# Point defects in crystals that contain oxygen, calculated outward shift of the neighbours and maximum shift of a host atom

For 11 point defects in crystals that contain oxygen, outward shift of the neighbours and maximum shift of a host atom were calculated with SevenNet-l3i5 using SevenNet. The results are listed below.

| crystal | crystal structure | defect | mean outward shift of neighbours (Å) | max. shift of a host atom (Å) |
|---|---|---|---|---|
| TaNbO5 | Pmm2 | O vacancy (site 2 of 7), cell of 27 atoms | 0.07 | 0.32 |
| ScInO3 | R-3 | In vacancy, cell of 39 atoms | 0.18 | 0.19 |
| Cu6SnO8 | Fm-3m | Cu vacancy, cell of 29 atoms | 0.21 | 0.21 |
| ScTaO4 | Cmmm | O vacancy (next to 2 Sc and 1 Ta), cell of 23 atoms | 0.12 | 0.20 |
| Ti2SnPb3O9 | Cmm2 | Sn-on-Pb antisite (site 2 of 2), cell of 30 atoms | 0.04 | 0.22 |
| La5YO9 | Cm | La vacancy (site 1 of 5), cell of 44 atoms | 0.32 | 1.04 |
| TiGa2O5 | C2/c | Ga vacancy, cell of 31 atoms | 0.21 | 0.42 |
| HfGeO4 | Cmmm | Hf vacancy, cell of 23 atoms | 0.21 | 0.44 |
| LiIO3 | P6_3 | I vacancy, cell of 29 atoms | -0.64 | 1.70 |
| SrWO4 | I4_1/a | W vacancy, cell of 23 atoms | -0.44 | 0.86 |
| MgO | wurtzite | Mg vacancy, cell of 47 atoms | 0.30 | 0.51 |

The data show no consistent pattern between maximum shift of a host atom and outward shift of the neighbours. The I vacancy in LiIO3 has the largest maximum shift of a host atom, 1.70 Å, and the In vacancy in ScInO3 the smallest, 0.19 Å.